For 14 crystals of two elements, the elastic constant C12 and transverse speed of sound were calculated with RPBE using VASP 6.6.1 and are given below.

| crystal | C12 (GPa) | transverse speed of sound (km/s) |
|---|---|---|
| LiGa2 (fluorite) | 28.17 | 1.1 |
| PbS (rock salt) | 16.83 | 2.0 |
| SnTe (rock salt) | 3.67 | 2.1 |
| RuGe (CsCl type) | 114.61 | 2.6 |
| GaAs (zinc blende) | 32.84 | 2.8 |
| YS (rock salt) | 25.46 | 3.0 |
| NbAs (I4_1md) | 132.05 | 3.3 |
| RuSi (CsCl type) | 130.82 | 3.5 |
| TiRu (CsCl type) | 108.68 | 3.5 |
| GaP (zinc blende) | 46.89 | 3.6 |
| SnC (zinc blende) | 77.45 | 3.6 |
| NbP (I4_1md) | 144.08 | 4.1 |
| WN2 (P-6m2) | 181.33 | 4.3 |
| TiO2 (rutile) | 144.90 | 5.1 |

In this set, SnTe has the lowest elastic constant C12, 3.67 GPa, and WN2 the highest, 181.33 GPa. Crystals with a higher elastic constant C12 mostly have a higher transverse speed of sound as well. NbAs and GaP run against this tendency. The elastic constant C12 is 132.05 GPa for NbAs and 46.89 GPa for GaP, but the transverse speed of sound of NbAs, 3.3 km/s, is lower than that of GaP, 3.6 km/s. The 3 crystals that contain gallium have a mean elastic constant C12 of 35.97 GPa. For the others, the mean is 98.17 GPa.